# Outward shift of the neighbours and defect formation energy calculated for point defects in crystals that contain phosphorus

The table below lists the outward shift of the neighbours and defect formation energy of 14 point defects in crystals that contain phosphorus, all calculated with PBEsol in Quantum ESPRESSO.

\begin{tabular}{lrrrr}
\hline
crystal & crystal structure & defect & mean outward shift of neighbours (Å) & defect formation energy (eV) \\
\hline
Al6PN5 & P3m1 & N vacancy (site 2 of 5), cell of 35 atoms & -0.032 & 5.835 \\
Ag3PO4 & P-43n & P vacancy, cell of 31 atoms & 0.411 & 11.768 \\
LaYP2O8 & I-4m2 & O vacancy (site 1 of 2), cell of 35 atoms & -0.111 & 4.973 \\
NbPS & Immm & Nb vacancy, cell of 29 atoms & -0.019 & 2.683 \\
Al3Ga2P5 & Imm2 & P-on-Ga antisite, cell of 30 atoms & 0.025 & 2.544 \\
Ga2In3As2P3 & R3m & As vacancy (next to 1 Ga and 3 In), cell of 29 atoms & -0.286 & 1.893 \\
B2PN & P3m1 & P-on-N antisite, cell of 36 atoms & 0.238 & 0.432 \\
Ga2PN & P3m1 & N vacancy, cell of 35 atoms & -0.087 & 1.688 \\
Al3SbAsP & P3m1 & As vacancy, cell of 23 atoms & -0.288 & 3.670 \\
B3AsP2 & Pmm2 & B vacancy (site 3 of 4), cell of 23 atoms & 0.007 & 2.791 \\
Y2PF3 & Cmmm & P vacancy, cell of 23 atoms & 0.064 & 3.299 \\
Al2AsP & P-4m2 & Al vacancy, cell of 31 atoms & -0.140 & 4.567 \\
Ga3InP4 & P-43m & Ga vacancy, cell of 31 atoms & -0.191 & 4.221 \\
Li2Fe2AsP & Cmm2 & Fe-on-P antisite, +1\% biaxial strain in the (110) plane, cell of 24 atoms & -0.012 & 4.070 \\
\hline
\end{tabular}

With 0.411 Å, the P vacancy in Ag3PO4 shows the largest outward shift of the neighbours in the table, while the smallest outward shift of the neighbours, -0.288 Å, belongs to the As vacancy in Al3SbAsP. Within this set, the outward shift of the neighbours does not follow the defect formation energy in any obvious way. Splitting the table into the 5 crystals that contain arsenic and the rest gives mean values of outward shift of the neighbours of -0.144 Å and 0.033 Å, respectively. Only neutral defects are considered here, and the atoms involved are exchanged with the pure elements.